Below are 6 crystals with the zinc-blende structure with their mean nearest-neighbour distance and density. The values come from calculations with revPBE+D3, run in SIESTA 5.4.2. The mean atomic mass needs no calculation. The formula alone fixes it.

```
crystal  mean nearest-neighbour distance (Å)  mean atomic mass (u)  density (g/cm³)
HgSe                                    2.64                   140            8.233
ZnSe                                    2.44                    72            5.356
CdS                                     2.52                    72            4.874
AlSb                                    2.68                    74            4.159
SiC                                     1.90                    20            3.170
AlP                                     2.37                    29            2.353
```

Crystals with a larger mean nearest-neighbour distance mostly have a higher mean atomic mass too. Not every pair fits. For AlSb the mean nearest-neighbour distance is 2.68 Å, for HgSe it is 2.64 Å, so AlSb has the larger mean nearest-neighbour distance. Its mean atomic mass, 74 u, is still lower than that of HgSe, 140 u. The mean nearest-neighbour distance ranges from 1.90 Å for SiC to 2.68 Å for AlSb.